The table lists the surface energy and mean nearest-neighbour distance of 15 films with (001) faces, which I calculated with PET-OMat-S+D3(BJ) in UPET 0.3.1.

| crystal | crystal structure | film | surface energy (J/m²) | mean nearest-neighbour distance (Å) |
|---|---|---|---|---|
| Zn2CuAs2O8(001) | P-1 | 12.6 Å | 0.460 | 1.7725 |
| TiO2(001) | Pbcn | 4.9 Å | 1.201 | 1.8163 |
| MgTa2O6(001) | P4_2/mnm | 4.6 Å | 2.825 | 1.8785 |
| GaBiO3(001) | Pcca | 14.9 Å | 1.440 | 1.9191 |
| SnO2(001) | rutile | 6.4 Å | 1.919 | 2.0033 |
| CaSnO3(001) | Pnma | 5.6 Å | 1.357 | 2.0774 |
| MgO(001) | rock salt | 4.2 Å | 1.322 | 2.1064 |
| AlGaS3(001) | C2/m | 20.6 Å | 0.860 | 2.2768 |
| FeSi(001) | P2_13 | 8.8 Å | 3.032 | 2.2836 |
| Hg2P3Cl(001) | C2/c | 7.5 Å | 0.817 | 2.3890 |
| Ga2AsP(001) | C2/m | 13.4 Å | 0.996 | 2.3971 |
| WMo2Si6(001) | C222 | 13.2 Å | 2.412 | 2.5046 |
| W2MoSi6(001) | C222 | 19.8 Å | 2.437 | 2.5081 |
| CdS(001) | rock salt | 5.4 Å | 0.510 | 2.6430 |
| RbCl(001) | rock salt | 6.5 Å | 0.190 | 3.2725 |

At the top of the range in mean nearest-neighbour distance is RbCl(001) with 3.2725 Å, at the bottom Zn2CuAs2O8(001) with 1.7725 Å. The surface energy and the mean nearest-neighbour distance do not appear to be related in any clear way here.